I used tblite with GFN1-xTB to calculate the density and lattice parameter a for 18 crystals of space group I-4m2 that contain germanium. The table gives the values I obtained. Unlike the other columns, the mean atomic mass comes from the formula and not from the calculations.

```
crystal     density (g/cm³)  mean atomic mass (u)  a (Å)
Ge2Sn                   5.5                    88   4.24
Si3GeSn2                4.2                    66   4.19
Ge4Sn                   5.3                    82   4.18
Ge5Sn                   5.2                    80   4.17
Si3Ge5Sn2               4.6                    68   4.14
Si2Ge3Sn                4.4                    65   4.12
Si4Ge5Pb                4.6                    68   4.10
Si4GeSn                 3.5                    51   4.09
SiGe5                   4.5                    65   4.08
SiGe4                   4.4                    64   4.08
SiGe2                   4.1                    58   4.06
Ge5C                    5.1                    63   3.87
Si5Ge4C                 3.7                    44   3.85
Ge4C                    5.2                    61   3.80
Si5Ge3C2                3.6                    38   3.68
Si4Ge2PbC3              5.1                    50   3.58
Si4Ge2SnC3              4.4                    41   3.55
Si4GeC5                 3.6                    25   3.19
```

In general I found that a higher mean atomic mass goes together with a larger lattice parameter a, but not in every case. An example that breaks the pattern is Ge5C compared with Si4GeSn. Its mean atomic mass (63 u) is higher than that of Si4GeSn (51 u), and still its lattice parameter a (3.87 Å) is smaller than the 4.09 Å of Si4GeSn. Likewise, Ge5Sn has a higher mean atomic mass than Si3GeSn2 (80 u and 66 u), while the lattice parameter a I calculated for Ge5Sn, 4.17 Å, is smaller than the 4.19 Å I got for Si3GeSn2.